This table holds calculated values of elastic constant C44 and density for 7 crystals of space group F-43m. The calculations used PBEsol and were run in Quantum ESPRESSO.

| crystal | C44 (GPa) | density (g/cm³) |
|---|---|---|
| ZrAl2Ru | 94.95 | 6.5 |
| ZnCoRuGe | 88.15 | 10.1 |
| Li2AlPt | 66.27 | 7.3 |
| Li2CuSb | 66.00 | 5.5 |
| Li2GaAu | 60.09 | 8.1 |
| Li2AlAg | 53.09 | 4.1 |
| Li2AgPb | 39.92 | 7.5 |

The density and the elastic constant C44 show no clear relation in this table. At the top of the density range stands ZnCoRuGe with 10.1 g/cm³. At the bottom stands Li2AlAg with 4.1 g/cm³.